## Properties of crystals that contain arsenic: band gaps

For 9 crystals that contain arsenic, the band gaps were computed with LDA using VASP, and the results are given in the table. Before these calculations, all structures had been relaxed using r2SCAN+D3(BJ). The chemical formula fixes the mean atomic mass, so this quantity requires no calculation.

| crystal | band gap (eV) | mean atomic mass (u) |
|---|---|---|
| AlB5AsN5 (Cm) | 0.00 | 18.83 |
| GaB5AsN5 (P1) | 0.00 | 22.39 |
| As2H2C9S2Cl2 (P-1) | 0.80 | 23.23 |
| As2S3 (P2_1/c) | 1.70 | 49.20 |
| AlGa2BAs4 (Pmm2) | 0.31 | 59.62 |
| Ga2In2AsN3 (P3m1) | 0.00 | 60.75 |
| As2Se3 (C2/m) | 0.55 | 77.35 |
| Ga2CdAs2 (Cmmm) | 0.00 | 80.34 |
| Hg3AsSe3SI (P6_3mc) | 1.14 | 119.17 |

Within this set, the band gap does not follow the mean atomic mass in any recognizable way. For the 3 crystals that contain sulfur, the mean band gap comes to 1.21 eV, whereas the other crystals average 0.14 eV.